Crystals of space group Amm2 that contain phosphorus and their computed band gaps

We computed band gaps with WC in FLEUR MaX-R8.1 for 6 crystals of space group Amm2 that contain phosphorus, and the table gives the results. Before these calculations, the crystal structures were relaxed with a different method, PBE. The mean atomic mass column is not a result of the calculations but follows from the formula.

| crystal | mean atomic mass (u) | band gap (eV) |
|---|---|---|
| Al4SbAs2P | 51.3 | 0.60 |
| Al2Ga2SbAs2P | 62.0 | 0.19 |
| Al4AsP3 | 34.5 | 1.23 |
| AlIn3Sb2P2 | 84.6 | 0.00 |
| Ga4SbAs2P | 72.7 | 0.00 |
| Ga4SbP3 | 61.7 | 0.00 |

On the whole, a crystal with a larger band gap usually has a lower mean atomic mass. The tendency does not hold for Al2Ga2SbAs2P compared with Ga4SbP3. Although the band gap of Al2Ga2SbAs2P is larger, at 0.19 eV against 0.00 eV, its mean atomic mass of 62.0 u is higher than the 61.7 u of Ga4SbP3. Among the crystals that contain gallium, 3 in number, the mean band gap is 0.06 eV. For the other crystals it is 0.61 eV.